### Data set of band gap and maximum zone-centre phonon frequency without LO shift for crystals of four elements

For 10 crystals of four elements, the table reports the band gap and maximum zone-centre phonon frequency without LO shift. These are calculated values: VASP was used with optPBE-vdW throughout.

```
crystal     structure  band gap (eV)  max. phonon at Γ, no LO shift (cm⁻¹)
Be2Hg3Se4S      I-4m2          0.000                                 486.0
Zn2GaPN4          I-4          2.260                                 833.2
Sr2ScBiO6         R-3          1.862                                 662.7
Cu2HgGeS4       I-42m          0.000                                 341.1
Zn2AlAgTe4      I-42m          0.876                                 295.2
SiBPN4             R3          4.230                                1348.0
Ca2ScBiO6         R-3          2.031                                 643.4
Ba2ScBiO6         R-3          1.561                                 664.7
Zn2AlAuTe4      I-42m          0.512                                 295.3
ZnAlSeN           R3m          0.000                                 504.9
```

The maximum zone-centre phonon frequency without LO shift and the band gap tend to go together in this table: a higher maximum zone-centre phonon frequency without LO shift usually comes with a larger band gap. Be2Hg3Se4S and Zn2AlAgTe4 go against this tendency. The maximum zone-centre phonon frequency without LO shift of Be2Hg3Se4S (486.0 cm⁻¹) is higher than that of Zn2AlAgTe4 (295.2 cm⁻¹), yet its band gap (0.000 eV) is smaller than the band gap of Zn2AlAgTe4 (0.876 eV). For the 3 crystals in the table that contain aluminium, the band gap averages 0.463 eV, while the remaining crystals average 1.706 eV. The band gap decreases step by step along Ca2ScBiO6 2.031 eV, Sr2ScBiO6 1.862 eV, Ba2ScBiO6 1.561 eV, where one element is exchanged for the one below it in the same group.